The table lists the minimum direct gaps of 14 crystals that contain aluminium, calculated with LDA in GPAW 26.7.0. The crystal structures had been relaxed beforehand with PBEsol. The column of mean atomic mass is fixed by the composition and does not depend on the calculations.

```
crystal    structure  mean atomic mass (u)  minimum direct gap (eV)
AlGa2P2N       I-4m2                    40                    0.631
Al2GaSb3        Imm2                    81                    0.800
AlIn3P4         P3m1                    62                    0.936
YScAlN3         Imm2                    34                    1.011
Ba2TaAlO6     P4/mmm                    58                    1.221
Al2BSbAs2       Imm2                    56                    1.430
TaAlO4          Cmmm                    45                    1.754
Al2AsP          P3m1                    40                    2.102
AlP         wurtzite                    29                    2.271
Al4GaInN6         Cm                    31                    2.498
NbAlO4      P2_12_12                    31                    2.544
Al3GaO6           Pm                    25                    2.846
BaZrAl2O6        R32                    38                    3.071
LaYAl2O6       I-42m                    38                    3.592
```

Crystals with a larger minimum direct gap tend to have a lower mean atomic mass. The trend does not hold for LaYAl2O6 relative to AlP. The minimum direct gap is larger for LaYAl2O6 (3.592 eV) than for AlP (2.271 eV), while the mean atomic mass is higher for LaYAl2O6 (38 u) than for AlP (29 u). Crystals that contain oxygen, 6 in number, average 2.505 eV in minimum direct gap, while the remainder average 1.460 eV. Among these crystals, the minimum direct gap is largest for LaYAl2O6 (3.592 eV) and smallest for AlGa2P2N (0.631 eV).